## Calculated electron affinity, ionisation energy and band gap of films with (11-20) faces

For 10 films with (11-20) faces, the electron affinity, ionisation energy and band gap were calculated with r2SCAN using VASP. The results are given in the table below. Before the properties were calculated, each structure had been relaxed at the PBEsol level.

```
crystal          crystal structure                    film  electron affinity (eV)  ionisation energy (eV)  band gap (eV)
Al2PN(11-20)                   R3m                   3.4 Å                    2.99                   6.137           3.14
Sn2PbSe3(11-20)              P-3m1                   4.2 Å                    3.40                   4.877           1.48
MgS2(11-20)                   R-3m                   5.9 Å                    3.53                   5.003           1.47
NbSiC2(11-20)               P6_3mc                   6.4 Å                    3.55                   4.224           0.67
Al3In2P5(11-20)                R3m                   4.0 Å                    3.64                   5.995           2.35
MgCdSe2(11-20)                 R3m                   8.5 Å                    3.82                   6.317           2.50
ScInTeS(11-20)                   –  7 Å, Te at the surface                    3.85                   4.841           0.99
AlInSbAs(11-20)                R3m                   8.7 Å                    3.97                   5.163           1.20
ZnGeAs2(11-20)                 R3m                   8.0 Å                    4.70                   5.073           0.38
InAlSb2(11-20)                 R3m                   6.7 Å                    4.72                   4.948           0.23
```

- On the whole, the band gap and the electron affinity moved in opposite directions: crystals whose band gap was larger mostly had a smaller electron affinity.
- An exception was MgCdSe2(11-20), whose band gap of 2.50 eV exceeded the 1.47 eV of MgS2(11-20), while its electron affinity of 3.82 eV was larger than the 3.53 eV of MgS2(11-20).
- AlInSbAs(11-20) and NbSiC2(11-20) also ran counter to the tendency, in that AlInSbAs(11-20) had a larger band gap than NbSiC2(11-20) (1.20 eV and 0.67 eV, respectively) but an electron affinity that was larger (3.97 eV compared with 3.55 eV).
- The band gap ranged from 0.23 eV for InAlSb2(11-20) to 3.14 eV for Al2PN(11-20).